### A table of volume per atom and density for crystals of three elements

Using UPET 0.3.1 with PET-MAD-S 1.6, the volume per atom and density were calculated for 14 crystals of three elements. The table below shows what came out. Unlike the other columns, the mean atomic mass needs no calculation of this kind. We can work it out from the formula alone.

| crystal | volume per atom (Å³) | mean atomic mass (u) | density (g/cm³) |
|---|---|---|---|
| Au2SnBi (P-6m2) | 24.25 | 180.4 | 12.4 |
| ScAl2P3 (P-6m2) | 17.17 | 32.0 | 3.1 |
| NaInO2 (P6_3/mmc) | 15.14 | 42.5 | 4.7 |
| Ga2AsP (Cm) | 21.48 | 61.3 | 4.7 |
| Cu4SnAs10 (R3m) | 22.67 | 74.8 | 5.5 |
| Na2PtC2 (P-3m1) | 17.99 | 53.0 | 4.9 |
| VWSi4 (C2/m) | 12.85 | 57.9 | 7.5 |
| ZrTi3O8 (I-42m) | 10.28 | 30.2 | 4.9 |
| In5SbP4 (I-4m2) | 27.37 | 82.0 | 5.0 |
| Ga3InSb4 (R3m) | 30.42 | 101.4 | 5.5 |
| LiNbSe3 (R-3c) | 22.59 | 67.4 | 5.0 |
| ZrHf3O8 (I-42m) | 11.16 | 62.9 | 9.4 |
| Nb3CrN4 (Imm2) | 10.25 | 48.3 | 7.8 |
| Cd6As3P (R-3m) | 25.31 | 93.0 | 6.1 |

Comparing any two crystals in the table, the one with the larger volume per atom will usually have the higher mean atomic mass too. This is a general pattern rather than a rule without exceptions. ScAl2P3 does not follow this pattern. Its volume per atom of 17.17 Å³ is larger than the 11.16 Å³ of ZrHf3O8, yet its mean atomic mass, 32.0 u, is lower than that of ZrHf3O8 (62.9 u).